# Crystals of space group I4/mmm that contain arsenic: calculated lattice parameter a and basal-plane Drude plasma energy

Using PBEsol in the unnamed plane-wave code, we calculated the lattice parameter a and basal-plane Drude plasma energy of 6 crystals of space group I4/mmm that contain arsenic, which the table below summarizes.

| crystal | a (Å) | basal-plane Drude plasma energy (eV) |
|---|---|---|
| BaNi2As2 | 4.050 | 5.1 |
| TaAs2 | 3.393 | 8.4 |
| BaRh2As2 | 4.017 | 4.1 |
| BaPd2As2 | 4.444 | 4.3 |
| BaAg2As2 | 4.483 | 2.8 |
| BaRu2As2 | 4.143 | 3.2 |

Where the lattice parameter a is larger, the basal-plane Drude plasma energy is usually lower. Compared with BaRh2As2, BaNi2As2 has a larger lattice parameter a (4.050 Å against 4.017 Å) but a higher basal-plane Drude plasma energy (5.1 eV against 4.1 eV), contrary to the trend. The highest basal-plane Drude plasma energy in the set belongs to TaAs2, at 8.4 eV, while BaAg2As2 has the lowest basal-plane Drude plasma energy, at 2.8 eV.